### Point defects in crystals that contain bismuth: maximum shift of a host atom and defect formation energy

The table holds 11 point defects in crystals that contain bismuth with their maximum shift of a host atom and defect formation energy, all calculated with SevenNet-l3i5 using SevenNet.

```
crystal         crystal structure                                                                    defect  max. shift of a host atom (Å)  defect formation energy (eV)
InBi2SbTe3Se3                   –  In-on-Te antisite (next to 2 Bi, 2 In and 2 Sb), sheet, cell of 20 atoms                           0.42                          0.97
Ba2TaBiO6                     R-3                                              Ba vacancy, cell of 39 atoms                           0.37                          5.89
CaMg2Bi2                    P-3m1                                       Bi-on-Mg antisite, cell of 30 atoms                           0.32                          1.52
LaBi2ClO4                  P4/mmm                                          O interstitial, cell of 33 atoms                           0.26                          1.22
TaBiSN2                     P-6m2                                              Bi vacancy, cell of 29 atoms                           0.20                          1.76
AlGa2InBiSbAs2                 Pm                                         Li interstitial, cell of 33 atoms                           0.20                         -0.53
BiSbTe2Se                       –                         Te vacancy (site 4 of 4), sheet, cell of 19 atoms                           0.19                          0.89
CuAuSnBi                     P3m1                                              Cu vacancy, cell of 35 atoms                           0.18                         -0.14
Bi2Te2Se                        –                                Bi-on-Se antisite, sheet, cell of 35 atoms                           0.14                          1.47
CsBi2                 cubic Laves                                              Cs vacancy, cell of 23 atoms                           0.14                          1.19
BaMg2Bi2                    P-3m1    Ba vacancy, +1.5% biaxial strain in the (0001) plane, cell of 29 atoms                           0.06                          2.55
```

I find no clear relation between the maximum shift of a host atom and the defect formation energy in this table. The maximum shift of a host atom of the In-on-Te antisite in InBi2SbTe3Se3, 0.42 Å, is the largest maximum shift of a host atom here, while that of the Ba vacancy in BaMg2Bi2, 0.06 Å, is the smallest maximum shift of a host atom.